The table below lists the minimum optical phonon frequency and formation energy of 17 crystals that contain iridium, all calculated with LDA in SIESTA.

\begin{tabular}{lrr}
\hline
crystal & min. optical phonon at Γ (cm⁻¹) & formation energy (eV/atom) \\
\hline
AuIrTe2 (R-3m) & 49 & 0.21 \\
SrIrAs (P6\_3/mmc) & 55 & -0.66 \\
NiIrSi4 (P4/mmm) & 131 & -0.50 \\
Ga2Ir (P4/mmm) & 103 & -0.25 \\
Co2Ir (CdI2 type) & 111 & 0.10 \\
Hf4CoIr3Sb4 (P-43m) & 94 & -0.83 \\
In3Ir2 (P-3m1) & 97 & -0.11 \\
IrP4 (Immm) & 119 & 0.05 \\
IrRuO4 (Cmmm) & 180 & -1.40 \\
InIrBi (half-Heusler) & 125 & 0.07 \\
CuIrAs2I2 (P2\_1/c) & -49 & -0.12 \\
LiSc2Ir (Heusler) & 151 & -0.68 \\
AuIrS2 (R-3m) & 73 & -0.38 \\
Al4NiCuIr2 (Cmmm) & 82 & -0.70 \\
MnIrS4 (P2\_1/c) & 150 & -0.88 \\
CuIr (P4/mmm) & 180 & 0.30 \\
NiAgIr2 (P4/mmm) & 114 & 0.44 \\
\hline
\end{tabular}

Between the formation energy and the minimum optical phonon frequency there is no clear relation in this table. When reading the phonon table, keep in mind that a negative value is the usual way of writing an imaginary frequency. Even a single one is enough to conclude that the structure is not stable in this form.